In this table you will find 8 crystals that contain oxygen. I computed their formation energy and minimum direct gap with RPBE, running GPAW 26.7.0.

```
crystal	structure	formation energy (eV/atom)	minimum direct gap (eV)
CO2	P3_121	-0.56	6.247
ZrSi2GeO8	Cmm2	-2.18	2.254
HfSi2GeO8	Cmm2	-2.19	2.292
MgSiO3	R3c	-2.33	4.729
K2TaNbO6	Fm-3m	-2.40	1.772
Ba2ZrSnO6	Fm-3m	-2.56	3.634
Ta2O5	Cmmm	-2.66	2.769
Al2O3	R-3c	-2.75	5.589
```

Here formation energy and minimum direct gap do not follow each other in any obvious way. The minimum direct gap ranges from 1.772 eV for K2TaNbO6 up to 6.247 eV for CO2.